## Density and elastic constant C33 across crystals that contain nitrogen

Here we have 6 crystals that contain nitrogen, and the table gives their density and elastic constant C33 as we calculate them with PET-OMAD-S+D3(BJ) in UPET.

| crystal | density (g/cm³) | C33 (GPa) |
|---|---|---|
| GaAlN2 (P-4m2) | 4.8 | 272.33 |
| AlAgSi2N4 (I-4) | 5.0 | 304.45 |
| ZnSiN2 (R3m) | 4.9 | 382.47 |
| Y2ScGaN4 (R3m) | 6.1 | 356.13 |
| YScAl2N4 (P-42m) | 4.0 | 204.43 |
| Sc2AlGaN4 (P3m1) | 4.1 | 205.54 |

Elastic constant C33 and density tend to move together here: a higher elastic constant C33 usually comes with a higher density. One exception shows up with ZnSiN2 and AlAgSi2N4: ZnSiN2 has the higher elastic constant C33 (382.47 GPa against 304.45 GPa), and still its density is lower, 4.9 g/cm³ against 5.0 g/cm³.